The band gaps shown here for 14 crystals that contain magnesium were obtained by calculation, with LDA as the method and FLEUR as the program. Before these calculations, the structures had been relaxed with a different method, HSE06. The mean atomic mass is not a calculated result. It follows directly from the formula.

```json
[
  {"crystal": "MgGeSbAs (I2_12_12_1)", "mean atomic mass (u)": 73.40, "band gap (eV)": 0.20},
  {"crystal": "MgPb2S3 (P-3m1)", "mean atomic mass (u)": 89.15, "band gap (eV)": 0.38},
  {"crystal": "Mg2NiO3 (Immm)", "mean atomic mass (u)": 25.88, "band gap (eV)": 1.03},
  {"crystal": "MgWN2 (P6_3/mmc)", "mean atomic mass (u)": 59.04, "band gap (eV)": 1.03},
  {"crystal": "Mg2GaAgTe4 (I-42m)", "mean atomic mass (u)": 92.08, "band gap (eV)": 1.06},
  {"crystal": "MgGeAsP (I2_12_12_1)", "mean atomic mass (u)": 50.71, "band gap (eV)": 1.09},
  {"crystal": "MgCd3S4 (P-43m)", "mean atomic mass (u)": 61.22, "band gap (eV)": 1.35},
  {"crystal": "Ba2MgS3 (P-3m1)", "mean atomic mass (u)": 65.86, "band gap (eV)": 1.86},
  {"crystal": "Sr2MgS3 (P-3m1)", "mean atomic mass (u)": 49.29, "band gap (eV)": 2.29},
  {"crystal": "Mg3CdS4 (P-43m)", "mean atomic mass (u)": 39.20, "band gap (eV)": 2.44},
  {"crystal": "Mg2SeS (P-4m2)", "mean atomic mass (u)": 39.91, "band gap (eV)": 2.60},
  {"crystal": "MgS (zinc blende)", "mean atomic mass (u)": 28.18, "band gap (eV)": 3.18},
  {"crystal": "La2MgSiO6 (R-3)", "mean atomic mass (u)": 42.62, "band gap (eV)": 3.97},
  {"crystal": "MgSiO3 (Cmcm)", "mean atomic mass (u)": 20.08, "band gap (eV)": 5.13}
]
```

No crystal in the table exceeds MgSiO3 in band gap, which reaches 5.13 eV there, and none falls below MgGeSbAs, at 0.20 eV. On the whole, crystals with a higher mean atomic mass have a smaller band gap, though there are exceptions. Sr2MgS3 does not fit this tendency: its mean atomic mass is higher than that of Mg2NiO3 (49.29 u against 25.88 u), yet its band gap is larger (2.29 eV against 1.03 eV). The mean band gap is 3.38 eV for the 3 crystals that contain oxygen and 1.59 eV for all the others.